**Crystals of four elements: calculated shear modulus, minimum optical phonon frequency and Poisson's ratio**

Listed below are 14 crystals of four elements with their shear modulus, minimum optical phonon frequency and Poisson's ratio, all calculated with PET-OMAD-S using UPET.

```
crystal     structure  shear modulus (GPa)  min. optical phonon at Γ (cm⁻¹)  Poisson's ratio
KNaHgTe2        P-4m2                    6                            22.68           0.3860
CdHg2SeS2      Cmc2_1                   14                            22.85           0.3821
Ga2InBi2Sb       P3m1                   18                            23.04           0.3077
ZnCdHgSe3          Cm                   18                            29.61           0.3490
Nb2BiSbS4       P-3m1                   24                            19.36           0.3675
SrHfSb2Te2       P4mm                   25                            52.53           0.2863
Cd4TeSe2S        C2/m                   28                            31.53           0.2970
Nb2BiPS4        P-3m1                   30                            27.04           0.3471
GaIn3As3N        Pmm2                   30                            40.69           0.3081
Ga3InTl2P6      P-4m2                   32                            35.38           0.2960
Ca2CdSnS4      P4/mmm                   33                            48.84           0.2781
Sc2GaIn2N5       R-3m                   90                            77.42           0.2968
Si4GeSn2C5         Cm                   99                           104.87           0.2311
TaVSi2As2        P4mm                  107                           125.89           0.2216
```

Of all entries, TaVSi2As2 has the highest shear modulus (107 GPa) and KNaHgTe2 the lowest shear modulus (6 GPa). In general, the shear modulus is higher where the minimum optical phonon frequency is higher. The tendency does not hold for SrHfSb2Te2 and Ga3InTl2P6. Although SrHfSb2Te2 has a higher minimum optical phonon frequency, 52.53 cm⁻¹ against 35.38 cm⁻¹, its shear modulus of 25 GPa is lower than the 32 GPa of Ga3InTl2P6. The 3 crystals that contain mercury have a mean shear modulus of 13 GPa. The others have a mean shear modulus of 47 GPa.

The calculations say nothing about whether each crystal can actually be made. Several of them are hypothetical.